## Lattice parameter a and formation energy for a set of crystals of space group P3m1 that contain carbon

Given: the lattice parameter a and formation energy of 10 crystals of space group P3m1 that contain carbon, as calculated with LDA in VASP. Unlike the other columns, the mean atomic mass comes from the formula, not from the calculations.

| crystal | a (Å) | formation energy (eV/atom) | mean atomic mass (u) |
|---|---|---|---|
| HfTiCN | 3.0522 | −1.386 | 63.09 |
| HfNbCN | 3.0824 | −1.323 | 74.35 |
| ZrNb2CN2 | 3.1570 | −1.281 | 52.84 |
| Zr2Nb4C3N3 | 3.0828 | −1.136 | 52.68 |
| Hf3Mo3C2N4 | 2.9694 | −0.956 | 75.28 |
| Nb4Mo2C3N3 | 2.9620 | −0.796 | 53.46 |
| VW3CN3 | 2.8289 | −0.682 | 82.06 |
| TaNbWC3 | 3.1088 | −0.378 | 82.29 |
| NbSi3Ge2C2 | 3.0317 | 0.133 | 43.31 |
| Ge7C | 3.8108 | 0.361 | 65.05 |

Of these, Ge7C has the largest lattice parameter a (3.8108 Å) and VW3CN3 the smallest lattice parameter a (2.8289 Å). Across this table, lattice parameter a and mean atomic mass vary without a clear connection.

Some of these crystals exist only on paper, and calculations like these do not show which can be made.